# Band gap, electron affinity and ionisation energy for a set of films with (10-10) faces

The table lists 7 films with (10-10) faces with their band gap, electron affinity and ionisation energy, all calculated with PBEsol in GPAW. Before these calculations, the structures had been relaxed with PBE.

\begin{tabular}{lrrrrr}
\hline
crystal & crystal structure & film & band gap (eV) & electron affinity (eV) & ionisation energy (eV) \\
\hline
Li4ICl3(10-10) & – & 14 Å, I at the surface & 3.38 & 2.3 & 5.71 \\
SiC(10-10) & P6\_3mc & 8.0 Å, H-capped & 2.63 & 2.4 & 5.00 \\
ZnSe(10-10) & wurtzite & 10.5 Å & 1.62 & 4.1 & 5.76 \\
Al5GaAs6(10-10) & P31m & 12.1 Å & 1.29 & 4.1 & 5.36 \\
CdTe(10-10) & – & 12 Å, Te at the surface & 1.19 & 4.2 & 5.38 \\
InP(10-10) & wurtzite & 14.6 Å & 0.85 & 4.3 & 5.13 \\
InN(10-10) & wurtzite & 15.5 Å & 0.21 & 5.1 & 5.27 \\
\hline
\end{tabular}

The largest band gap in the set belongs to Li4ICl3(10-10) at 3.38 eV, the smallest to InN(10-10) at 0.21 eV. On the whole, the band gap falls as the electron affinity rises: where the electron affinity is larger, the band gap tends to be smaller.